# Table of density of states near the Fermi level and Fermi velocity for crystals of space group R3m

The density of states near the Fermi level and Fermi velocity given here for 8 crystals of space group R3m came from r2SCAN calculations run in VASP 6.6.1. Before these calculations, all structures were relaxed with PBE. Mean atomic masses were taken from the formulas, not from the calculations.

\begin{tabular}{lrrr}
\hline
crystal & DOS within 0.2 eV of the Fermi level (states/eV per atom) & mean atomic mass (u) & mean Fermi velocity (×10⁵ m/s) \\
\hline
LiMoN2 & 0.610 & 32.73 & 3.03 \\
NbCrCN & 0.176 & 42.73 & 5.55 \\
NbMoCN & 0.371 & 53.72 & 5.44 \\
TiAlWC & 0.600 & 67.67 & 3.38 \\
NbWCN & 0.333 & 75.69 & 6.45 \\
MgIrAs2 & 0.494 & 91.59 & 4.86 \\
TaMoN & 0.592 & 96.97 & 3.90 \\
HfWCN & 0.301 & 97.09 & 6.48 \\
\hline
\end{tabular}

The Fermi velocity ranged from 3.03 ×10⁵ m/s for LiMoN2 to 6.48 ×10⁵ m/s for HfWCN. Where the Fermi velocity was higher, the density of states near the Fermi level was mostly lower. An example that did not follow was NbWCN against NbCrCN. The Fermi velocity was 6.45 ×10⁵ m/s for NbWCN and 5.55 ×10⁵ m/s for NbCrCN, yet the density of states near the Fermi level of NbWCN (0.333 states/eV per atom) was higher than that of NbCrCN (0.176 states/eV per atom). Averaged over the 5 crystals that contain carbon, the Fermi velocity was 5.46 ×10⁵ m/s. For the remaining crystals the mean was 3.93 ×10⁵ m/s.